The formation energy, density and volume per atom listed here for 18 crystals of four elements are calculated values. We obtained them with PBE+D3(BJ) in GPAW. The mean atomic mass in the table is not a result of the calculations. It follows directly from the formula.

| crystal | structure | formation energy (eV/atom) | density (g/cm³) | mean atomic mass (u) | volume per atom (Å³) |
|---|---|---|---|---|---|
| GaInBiI | P6_3mc | -0.1281 | 6.0 | 130 | 35.9 |
| BiSbTe2Se | Pm | -0.2119 | 7.2 | 133 | 30.7 |
| GaInTeSe | Pm | -0.3817 | 5.5 | 98 | 29.4 |
| In8Te2Se3S3 | P3m1 | -0.4567 | 5.3 | 94 | 29.1 |
| Na4SrSe2F2 | P4/mmm | -1.7633 | 2.6 | 42 | 26.7 |
| Cd2HgSeS2 | P3m1 | -0.5010 | 6.0 | 95 | 26.4 |
| Cr2SiGeTe6 | R3 | -0.1818 | 6.1 | 97 | 26.3 |
| Na4Ga4Se7S | P3m1 | -0.1567 | 3.9 | 60 | 25.4 |
| MnCdAsCl | P-6m2 | -0.1779 | 4.7 | 69 | 24.6 |
| W2Mo2Te7Se | Pm | -0.2215 | 8.9 | 128 | 23.8 |
| ZrHfSe3S | P3m1 | -1.4297 | 6.3 | 90 | 23.6 |
| ZrHf2TaSe8 | P2/m | -1.1841 | 7.5 | 105 | 23.3 |
| AlGa2SbP2 | P3m1 | -0.2934 | 4.2 | 58 | 23.0 |
| AlInPCl | R3m | -0.5587 | 3.8 | 52 | 22.7 |
| HfPtSe2S2 | P-3m1 | -0.8832 | 7.9 | 99 | 20.8 |
| HfReSe2S2 | P-6m2 | -0.7014 | 7.9 | 98 | 20.6 |
| NbRe3Se4S4 | Pm | -0.6081 | 8.1 | 91 | 18.7 |
| Ba2SnPbF8 | P4mm | -3.1109 | 5.9 | 63 | 17.8 |

As a rule, the mean atomic mass is higher where the density is higher. This is a tendency, not a strict law. NbRe3Se4S4 and GaInBiI go against this tendency. NbRe3Se4S4 has the higher density of the two (8.1 g/cm³ against 6.0 g/cm³), yet its mean atomic mass (91 u) is lower than that of GaInBiI (130 u).

GaInBiI has the heavier atoms, yet it is less dense than NbRe3Se4S4. The reason is that its atoms take up more room: 35.9 Å³ per atom against 18.7 Å³. The highest density here is that of W2Mo2Te7Se, 8.9 g/cm³, and the lowest is that of Na4SrSe2F2, 2.6 g/cm³. Of the crystals in the table, 4 contain hafnium. Their density averages 7.4 g/cm³, while the other crystals average 5.6 g/cm³.